For 7 films with (100) faces I calculated the minimum direct gap, electron affinity and ionisation energy with r2SCAN+SOC, using the unnamed code. The results are in the table below. The crystal structures were relaxed with r2SCAN before these calculations.

\begin{tabular}{lrrrrr}
\hline
crystal & crystal structure & film & minimum direct gap (eV) & electron affinity (eV) & ionisation energy (eV) \\
\hline
LaHS(100) & P4/nmm & 4.1 Å & 3.2 & 2.705 & 5.6 \\
Cu2GeS3(100) & Imm2 & 7.5 Å & 0.3 & 4.963 & 5.3 \\
Ag2S(100) & P4\_32\_12 & 4.5 Å & 0.8 & 4.300 & 5.1 \\
Cu2SiTe3(100) & Imm2 & 4.2 Å & 0.9 & 3.863 & 4.7 \\
ThSbTe(100) & P4/nmm & 8.8 Å & 0.6 & 3.872 & 4.4 \\
Y4ScAs5(100) & I4/m & 9.0 Å & 0.5 & 3.931 & 4.1 \\
BaZn2P2(100) & I4/mmm & 4.0 Å & 1.6 & 2.031 & 3.6 \\
\hline
\end{tabular}

Crystals with a larger electron affinity mostly have a smaller minimum direct gap, though not in every case. LaHS(100) does not fit the trend. Compared with BaZn2P2(100), its electron affinity is larger (2.705 eV against 2.031 eV), while its minimum direct gap is larger (3.2 eV against 1.6 eV). Of all entries, LaHS(100) has the largest minimum direct gap, at 3.2 eV, and Cu2GeS3(100) has the smallest, at 0.3 eV.